Computed formation energy, density and minimum direct gap of selected crystals that contain germanium

For 8 crystals that contain germanium, the formation energy, density and minimum direct gap were calculated with GPAW 26.7.0 at the rSCAN level and are given in the table. The mean atomic mass is not a result of the calculations. It follows directly from the chemical formula.

| crystal | formation energy (eV/atom) | density (g/cm³) | minimum direct gap (eV) | mean atomic mass (u) |
|---|---|---|---|---|
| TaIrGe (half-Heusler) | -0.69 | 13.9 | 1.96 | 148.6 |
| Ag2GeS3 (Cmc2_1) | -0.31 | 4.8 | 1.08 | 64.1 |
| SiGe (zinc blende) | 0.02 | 3.9 | 2.07 | 50.4 |
| SiGe (wurtzite) | 0.04 | 3.9 | 0.76 | 50.4 |
| SiGe (Imm2) | 0.01 | 3.9 | 1.35 | 50.4 |
| SiGe (P-6m2) | 0.03 | 3.9 | 0.79 | 50.4 |
| Ge2SiN4 (spinel) | -0.34 | 5.8 | 2.27 | 32.8 |
| Li2GeS3 (Cmc2_1) | -1.05 | 2.5 | 2.97 | 30.4 |

A larger minimum direct gap usually goes together with a lower formation energy in this table. This does not hold for SiGe (zinc blende) and Ag2GeS3: SiGe (zinc blende) has the larger minimum direct gap of the two, 2.07 eV compared with 1.08 eV, while its formation energy of 0.02 eV/atom is higher than the -0.31 eV/atom of Ag2GeS3. The mean formation energy is -0.05 eV/atom for the 5 crystals that contain silicon and -0.68 eV/atom for all other crystals in the table.